# Computed effective electron mass, effective hole mass, minimum direct gap and mean nearest-neighbour distance for crystals of space group P-6m2

What follows are the calculated effective electron mass, effective hole mass, minimum direct gap and mean nearest-neighbour distance of 8 crystals of space group P-6m2. The method was r2SCAN, and the program was VASP.

| crystal | electron mass (mₑ) | hole mass (mₑ) | minimum direct gap (eV) | mean nearest-neighbour distance (Å) |
|---|---|---|---|---|
| BeIn2P2S | 0.38 | 0.37 | 0.786 | 2.34 |
| Lu2BeP2S | 0.57 | 0.43 | 1.745 | 2.36 |
| La2BeSb2S | 0.57 | 0.52 | 0.759 | 2.71 |
| HfAg2PbO4 | 0.46 | 0.63 | 0.751 | 2.16 |
| KMgScH6 | 0.69 | 0.70 | 1.678 | 2.11 |
| Ag2SiPbO4 | 0.98 | 1.30 | 1.979 | 2.02 |
| Y2ScAlO6 | 0.88 | 1.50 | 3.590 | 2.01 |
| Mg5ZnO6 | 0.39 | 2.88 | 3.484 | 2.01 |

As a rule, the mean nearest-neighbour distance is smaller where the effective hole mass is larger. Compare La2BeSb2S with BeIn2P2S. The effective hole mass is 0.52 mₑ for La2BeSb2S and 0.37 mₑ for BeIn2P2S. The mean nearest-neighbour distance is 2.71 Å for La2BeSb2S and 2.34 Å for BeIn2P2S. So La2BeSb2S has the larger effective hole mass but the larger mean nearest-neighbour distance.

Computing a crystal's properties does not show that it can be made. Several of these crystals exist only on paper.